For each of 7 point defects in crystals that contain scandium, the table shows the maximum gap near the Fermi level and maximum atomic spin moment. These are calculated values (PBE, Quantum ESPRESSO 7.5).

| crystal | crystal structure | defect | max. gap near the Fermi level (eV) | max. spin moment of an atom (μB) |
|---|---|---|---|---|
| Sc6AlInN8 | Pmmm | Sc vacancy (site 3 of 3), cell of 31 atoms | 0.774 | 0.115 |
| YSc2InN4 | C2/m | In vacancy, cell of 31 atoms | 1.163 | 0.130 |
| ScAlN2 | Cm | 16.7% Sr | 2.619 | 0.305 |
| ScAlO3 | Cm | 16.7% Ti | 2.899 | 0.439 |
| ScAl2InO6 | R3 | Cd-doped, cell of 40 atoms | 2.971 | 0.086 |
| Sc2O3 | C2/m | Sc vacancy (site 3 of 3), cell of 44 atoms | 3.234 | 0.430 |
| LuY2ScO6 | R3 | Ca-doped, cell of 40 atoms | 4.621 | 0.069 |

In this set, the maximum atomic spin moment and the maximum gap near the Fermi level seem to vary independently of each other. The range of maximum gap near the Fermi level runs from 0.774 eV for the Sc vacancy in Sc6AlInN8 up to 4.621 eV for Ca-doped LuY2ScO6.